## Volume per atom, elastic constant C13 and transverse speed of sound of crystals of three elements from calculation

The following table reports calculated volume per atom, elastic constant C13 and transverse speed of sound for 11 crystals of three elements, obtained with PBEsol in the unnamed code.

```
crystal,structure,volume per atom (Å³),C13 (GPa),transverse speed of sound (km/s)
VMoN2,P312,9.12,208.80,5.38
TiMo2N,P4/nmm,12.53,180.94,3.88
Ru4Si3Ge,R3,13.19,130.17,3.45
Si4PbC5,I-4m2,11.63,124.57,5.11
GeSnS2,R-3m,21.28,50.36,2.87
Ga3B2P5,R3m,16.53,50.03,4.23
ZnHgS2,P6_3mc,22.11,47.95,1.90
TiNbAl6,P4/mmm,15.62,47.72,5.06
In4AsP3,P3m1,26.04,35.09,2.46
Mg2TeSe,R3m,29.59,27.99,1.92
RbClO3,R3m,17.56,11.45,1.64
```

Values of the transverse speed of sound span the interval between 1.64 km/s, found for RbClO3, and 5.38 km/s, found for VMoN2. For the majority of entries, a crystal whose transverse speed of sound is higher than that of another has a smaller volume per atom. Comparing In4AsP3 and RbClO3 shows a deviation from this behaviour, since In4AsP3 combines a higher transverse speed of sound (2.46 km/s against 1.64 km/s) with a volume per atom that is larger (26.04 Å³ against 17.56 Å³).